# Computed Young's modulus, density and mean nearest-neighbour distance of crystals of four elements

This table gives the Young's modulus, density and mean nearest-neighbour distance of 6 crystals of four elements. The values are results of calculations with PBE+D3(BJ) in VASP.

```
crystal      structure  Young's modulus (GPa)  density (g/cm³)  mean nearest-neighbour distance (Å)
W2Mo2SeS7         P3m1                  113.5              6.8                                 2.41
SnBi2Sb2Te7      P-3m1                   65.2              7.2                                 3.07
BiSbTe2S           R3m                   60.2              7.0                                 2.93
Cs2NaGaF6        Fm-3m                   50.0              4.7                                 2.23
Al4Te2SeS           Cm                   39.2              3.7                                 2.46
InSbI3Cl3           P3                   15.2              4.4                                 2.72
```

The density reaches its maximum for SnBi2Sb2Te7 and its minimum for Al4Te2SeS. The two values are 7.2 g/cm³ and 3.7 g/cm³. On the whole, the Young's modulus is higher where the density is higher. This is a tendency, not a law. Not every pair follows this. SnBi2Sb2Te7 has a density of 7.2 g/cm³, and W2Mo2SeS7 one of 6.8 g/cm³. The Young's modulus of SnBi2Sb2Te7 is lower, however, at 65.2 GPa compared with 113.5 GPa.